Substitution energy, change in volume per atom and distance to the site's neighbours for a set of point defects in crystals that contain carbon

The table below lists the substitution energy, change in volume per atom and distance to the site's neighbours of 14 point defects in crystals that contain carbon, calculated with r2SCAN in VASP.

| crystal | crystal structure | defect | substitution energy (eV) | change in volume (%) | mean distance to neighbours (Å) |
|---|---|---|---|---|---|
| HfMoCN | P3m1 | O-doped, cell of 36 atoms | -1.84 | 0.16 | 2.28 |
| TiTa3Al2C2 | P3m1 | Ge-doped, cell of 32 atoms | 5.37 | 3.60 | 2.37 |
| GeC | R3m | In-doped, cell of 30 atoms | 2.36 | 2.35 | 2.17 |
| Ta3CN2 | R32 | Bi-doped, cell of 24 atoms | 6.15 | 3.63 | 2.49 |
| SiC | zinc blende | B-doped, cell of 54 atoms | 2.64 | 0.87 | 1.94 |
| C | diamond | Se-doped, cell of 54 atoms | 14.75 | 4.39 | 1.83 |
| Hf2TiCN2 | P3m1 | S-doped, cell of 24 atoms | 0.61 | 3.41 | 2.41 |
| ZrHfCN | P3m1 | Na-doped, cell of 36 atoms | 4.59 | 0.55 | 2.43 |
| Hf2NbCN2 | P3m1 | Zr-doped, cell of 24 atoms | 0.08 | 0.36 | 2.27 |
| TiSiC2 | R3m | P-doped, cell of 28 atoms | 1.16 | 3.58 | 2.29 |
| Si2GeC | P3m1 | Ga-doped, cell of 36 atoms | -1.42 | 0.44 | 2.22 |
| Al6C3N2 | R-3m | Ga-doped, cell of 44 atoms | 1.34 | 0.25 | 1.93 |
| Si3GeC2 | I-4m2 | As-doped, cell of 30 atoms | -0.19 | 0.12 | 2.30 |
| ZrHfAl4C5 | R3m | P-doped, cell of 33 atoms | 0.22 | 3.56 | 2.29 |

Change in volume per atom and substitution energy follow each other loosely: the crystals with a larger change in volume per atom are mostly those with a higher substitution energy. An exception is found for P-doped TiSiC2 and Na-doped ZrHfCN: P-doped TiSiC2 has the larger change in volume per atom of the two (3.58 % against 0.55 %), yet its substitution energy is lower (1.16 eV against 4.59 eV).

A mean change in volume per atom of 3.53 % is obtained for the 3 crystals that contain titanium, compared with 1.52 % for the others. The smallest change in volume per atom is obtained for As-doped Si3GeC2 (0.12 %) and the largest change in volume per atom for Se-doped C (4.39 %).